# Computed volume per atom and density of crystals of space group I4_1/amd

Here we list volume per atom and density for 15 crystals of space group I4_1/amd. The calculations used r2SCAN and were run in the unnamed plane-wave code. The mean atomic mass is not a calculated result. It follows from the formula.

| crystal | volume per atom (Å³) | density (g/cm³) | mean atomic mass (u) |
|---|---|---|---|
| HfSiO4 | 10.78 | 7.0 | 45.1 |
| Fe | 13.09 | 7.1 | 55.8 |
| Co | 10.90 | 9.0 | 58.9 |
| As2S | 19.97 | 5.0 | 60.6 |
| Zn | 16.40 | 6.6 | 65.4 |
| As | 19.92 | 6.2 | 74.9 |
| As2Se | 21.59 | 5.9 | 76.3 |
| PbO2 | 16.01 | 8.3 | 79.7 |
| Sr | 55.52 | 2.6 | 87.6 |
| TlSbO2 | 17.38 | 8.6 | 89.5 |
| Zr | 23.38 | 6.5 | 91.2 |
| As2Te | 24.33 | 6.3 | 92.5 |
| Nb | 19.00 | 8.1 | 92.9 |
| Ru | 15.21 | 11.0 | 101.1 |
| Sb | 29.09 | 7.0 | 121.8 |

Among these crystals, the volume per atom of Sr is largest, at 55.52 Å³. The volume per atom of HfSiO4 is smallest, at 10.78 Å³. Crystals with a higher density mostly have a smaller volume per atom. There are exceptions. TlSbO2 is an exception. Its density is higher than that of HfSiO4 (8.6 g/cm³ against 7.0 g/cm³). Yet its volume per atom is larger: 17.38 Å³ against 10.78 Å³. The atoms of TlSbO2 take up more room than those of HfSiO4. Yet TlSbO2 is the denser one. The reason is mass. The mean atomic mass of TlSbO2 is 89.5 u, against 45.1 u for HfSiO4. Likewise, Sb has a higher density than As, 7.0 g/cm³ against 6.2 g/cm³, but a larger volume per atom, 29.09 Å³ against 19.92 Å³. Sb has more volume per atom than As. It is still denser, because its mean atomic mass is higher: 121.8 u compared with 74.9 u. Density depends only on these two quantities.